Table of gap between filled and empty levels and maximum atomic spin moment for point defects in crystals that contain chlorine

The values below are calculated, not measured. They give the gap between filled and empty levels and maximum atomic spin moment of 9 point defects in crystals that contain chlorine, from PBEsol runs in CP2K 2026.2.

```
crystal,crystal structure,defect,gap between filled and empty levels (eV),max. spin moment of an atom (μB)
CrClO,–,"12.5% N, sheet",0.0,3.1
KCl,Immm,"S-doped, −1% biaxial strain in the (110) plane, cell of 32 atoms",0.2,1.0
Cs2BrCl,P4/mmm,"O-doped, cell of 32 atoms",1.1,0.9
BaSrIClF2,Pm,25% Te,0.4,0.8
ZrHfN2Cl2,–,"In-doped, sheet, cell of 24 atoms",0.5,0.7
LaB2ClO4,P-1,"Ge-doped, cell of 32 atoms",0.7,0.6
Sc2BiClO4,P4/mmm,"Cl vacancy, cell of 31 atoms",0.3,0.5
BaCSNCl,P2_1/m,"C-on-N antisite, cell of 30 atoms",0.3,0.4
Cs2AlAgCl6,Fm-3m,"Cs vacancy, cell of 39 atoms",0.0,0.1
```

For these crystals, the gap between filled and empty levels and the maximum atomic spin moment do not seem to be related. The maximum atomic spin moment ranges from 0.1 μB for the Cs vacancy in Cs2AlAgCl6 to 3.1 μB for CrClO with 12.5% N. Split the table in two. The 3 crystals that contain oxygen have a mean maximum atomic spin moment of 1.4 μB. The remaining ones average 0.7 μB.